### Crystals of space group Imm2 and their Young's modulus, longitudinal speed of sound and maximum zone-centre phonon frequency without LO shift

Each row is one of 10 crystals of space group Imm2, and the columns give its Young's modulus, longitudinal speed of sound and maximum zone-centre phonon frequency without LO shift as calculated with rigid-ion Morse using LAMMPS.

```
crystal    Young's modulus (GPa)  longitudinal speed of sound (km/s)  max. phonon at Γ, no LO shift (cm⁻¹)
Mg4Zn3O7                  264.63                                7.85                                 694.1
Mg2Zn3O5                   95.86                                6.37                                 669.5
CaMgTi2O6                 246.33                                8.95                                 869.6
Ti2SiGeO8                 349.12                                9.69                                 956.8
Mg2Co3O5                   87.36                                6.20                                 635.4
MgZn6O7                   101.83                                6.05                                 679.3
MgCo2O3                    88.08                                6.09                                 537.2
SrCaSn2O6                 216.31                                6.77                                 850.3
BaSc2TiO6                 159.01                                6.74                                 871.5
Si3Sn2O10                  45.10                                6.13                                 988.8
```

The highest longitudinal speed of sound in the table belongs to Ti2SiGeO8 (9.69 km/s), the lowest to MgZn6O7 (6.05 km/s). Compare the Young's modulus and longitudinal speed of sound columns: a higher Young's modulus tends to go with a higher longitudinal speed of sound. One pair that goes against it is MgZn6O7 (Young's modulus 101.83 GPa, longitudinal speed of sound 6.05 km/s) and Mg2Co3O5 (Young's modulus 87.36 GPa, longitudinal speed of sound 6.20 km/s). MgZn6O7 has the higher Young's modulus, yet its longitudinal speed of sound is lower. Mean longitudinal speed of sound: 8.46 km/s for the 3 crystals that contain titanium, 6.49 km/s for all others.